Volume per atom and density for a set of crystals of the CsCl type

Below are volume per atom and density for 7 crystals of the CsCl type, as obtained from calculations with PBE in VASP. Unlike the other columns, the mean atomic mass does not come from the calculations but from the formula.

| crystal | volume per atom (Å³) | mean atomic mass (u) | density (g/cm³) |
|---|---|---|---|
| IrAs | 15.6 | 133.57 | 14.19 |
| PtGe | 16.2 | 133.86 | 13.74 |
| HgSb | 26.3 | 161.18 | 10.19 |
| GaAs | 19.2 | 72.32 | 6.26 |
| CsBe | 42.5 | 70.96 | 2.77 |
| CaF | 19.2 | 29.54 | 2.56 |
| SrCa | 48.0 | 63.85 | 2.21 |

Where the volume per atom is larger, the density is usually lower. The tendency does not hold for HgSb compared with CaF. With volume per atom values of 26.3 Å³ and 19.2 Å³, their densities are 10.19 g/cm³ and 2.56 g/cm³, so the density of HgSb is higher. Density is mean atomic mass over volume per atom. For HgSb the mean atomic mass is 161.18 u, for CaF it is 29.54 u. That gap is large enough that HgSb is denser despite its larger volume per atom. The volume per atom ranges from 15.6 Å³ for IrAs to 48.0 Å³ for SrCa.